Calculated values only: formation energy and net spin moment per atom of 10 crystals of space group Imma, obtained with VASP at the PBE level. Mean atomic mass follows from the chemical formula alone and is given for comparison.

| crystal | formation energy (eV/atom) | net moment per atom (μB) | mean atomic mass (u) |
|---|---|---|---|
| CoSi12B2 | 0.29 | 0.0 | 28 |
| Li2MnGe2 | −0.10 | 0.0 | 43 |
| MnAl5Cu4 | −0.17 | 0.2 | 44 |
| SrRuO3 | −1.81 | 0.4 | 47 |
| YCo3Si2 | −0.72 | 0.0 | 54 |
| LaV2SiGe | −0.36 | 0.0 | 68 |
| ReSnS4 | −0.29 | 0.1 | 72 |
| LaMnCu | 0.09 | 0.9 | 86 |
| HfFeNi | −0.36 | 0.5 | 98 |
| Fe5AgAu4 | 0.20 | 1.5 | 117 |

Sorting by net spin moment per atom puts the crystals roughly, but not strictly, in order of rising mean atomic mass. MnAl5Cu4 and LaV2SiGe go against this: MnAl5Cu4 has the larger net spin moment per atom (0.2 μB against 0.0 μB), yet its mean atomic mass is lower, 44 u against 68 u. A further exception: SrRuO3 has the larger net spin moment per atom (0.4 μB against 0.1 μB for ReSnS4), but its mean atomic mass (47 u) is lower than the 72 u of ReSnS4. The 3 crystals that contain silicon have a mean net spin moment per atom of 0.0 μB. The others average 0.5 μB.